The following Debye temperature and density of 8 crystals that contain nitrogen come from calculations I ran in the unnamed code with r2SCAN+D3(BJ).

```
crystal,elastic Debye temperature (K),density (g/cm³)
AlGa2N3 (Cmc2_1),712,5.3
AlN (wurtzite),964,3.3
Sc3Ga2InN6 (R3),485,4.9
Sc2AlN3 (Immm),952,4.3
Sc2CN (P4/mmm),787,4.0
ScInN2 (P3m1),419,5.3
GaN (wurtzite),637,6.2
Sc2GaN3 (Immm),772,5.2
```

I see a general tendency for the Debye temperature to decrease as the density increases. The tendency does not hold for AlGa2N3 and Sc3Ga2InN6. Although AlGa2N3 has the higher density, 5.3 g/cm³ compared with 4.9 g/cm³, its Debye temperature of 712 K is higher than the 485 K of Sc3Ga2InN6. Of all entries, GaN shows the highest density (6.2 g/cm³) and AlN the lowest (3.3 g/cm³).